Calculations with CHGNet 0.3.0, performed in the chgnet package, provide the distance to the site's neighbours and change in volume per atom of the 13 point defects in crystals that contain potassium tabulated below.

| crystal | crystal structure | defect | mean distance to neighbours (Å) | change in volume (%) |
|---|---|---|---|---|
| K2PtCl4 | P4/mmm | Sb-doped, cell of 28 atoms | 2.6155 | 2.0 |
| KNbO3 | Amm2 | 16.7% S | 2.4928 | 13.4 |
| KBiS2 | R-3m | Cl-doped, cell of 28 atoms | 3.1883 | 1.2 |
| KNa2AuO2 | Pnnm | 12.5% Cl | 2.7836 | 10.8 |
| KCrS2 | R-3m | 25% Sr | 3.0584 | -1.3 |
| CsKMnH6 | F-43m | Cr-doped, cell of 36 atoms | 1.6305 | 1.2 |
| CsK3Br4 | Im-3m | 12.5% Se | 3.5225 | -1.3 |
| K2Te | Immm | Sb-doped, +1% biaxial strain in the (110) plane, cell of 24 atoms | 3.7103 | 0.8 |
| K2Pb2SbP | P3m1 | Si-doped, cell of 24 atoms | 2.7200 | 0.2 |
| KLaTi2O6 | P4/mmm | Na-doped, cell of 40 atoms | 2.8383 | -0.6 |
| K5Sr2Sb3 | I4/mmm | Ba-doped, cell of 30 atoms | 3.9313 | 1.3 |
| K2Si2Pb2O7 | P-3 | N-doped, cell of 26 atoms | 1.7106 | 0.3 |
| K2NiO2 | I4/mmm | Ca-doped, −1% biaxial strain in the (001) plane, cell of 25 atoms | 2.3983 | -2.0 |

Comparing the columns for distance to the site's neighbours and change in volume per atom reveals no consistent trend. The distance to the site's neighbours ranges from 1.6305 Å for Cr-doped CsKMnH6 to 3.9313 Å for Ba-doped K5Sr2Sb3. Although the distance to the site's neighbours of KNa2AuO2 with 12.5% Cl (2.7836 Å) is close to that of Na-doped KLaTi2O6 (2.8383 Å), the two differ clearly in change in volume per atom, with 10.8 % against -0.6 %.